Entries: 9 crystals of space group Cm that contain selenium. Columns: density of states near the Fermi level and density, as calculated with PBE+D3(BJ) in VASP. Only the mean atomic mass is not computed here. It is derived from the formula.

| crystal | DOS within 0.2 eV of the Fermi level (states/eV per atom) | density (g/cm³) | mean atomic mass (u) |
|---|---|---|---|
| In2Sb2Te5Se | 0.256 | 6.62 | 119.01 |
| ZrMoSe4 | 0.570 | 6.50 | 83.84 |
| HfSnTeSe3 | 0.283 | 6.83 | 110.29 |
| VSnSe3S | 0.479 | 5.57 | 73.10 |
| Zn2Sn2Te3Se3 | 0.359 | 5.87 | 98.79 |
| Hf3Te3Se2S | 0.200 | 7.84 | 123.14 |
| MoSnSe2S2 | 0.358 | 5.77 | 72.79 |
| ReMoSe2S2 | 0.427 | 7.62 | 84.04 |
| Ta2PdSe4S2 | 0.149 | 7.67 | 94.26 |

Hf3Te3Se2S has the highest density (7.84 g/cm³), VSnSe3S the lowest (5.57 g/cm³). In most cases a higher density comes with a higher mean atomic mass. Ta2PdSe4S2 and In2Sb2Te5Se run against this: Ta2PdSe4S2 has the higher density (7.67 g/cm³ against 6.62 g/cm³), yet its mean atomic mass is lower, 94.26 u against 119.01 u. Volume per atom: 29.87 Å³ for In2Sb2Te5Se, 20.41 Å³ for Ta2PdSe4S2. This alone explains why In2Sb2Te5Se is the less dense crystal even with heavier atoms, since density is mean atomic mass over volume per atom. The mean density is 6.01 g/cm³ among the 4 crystals that contain tin and 7.25 g/cm³ among the rest.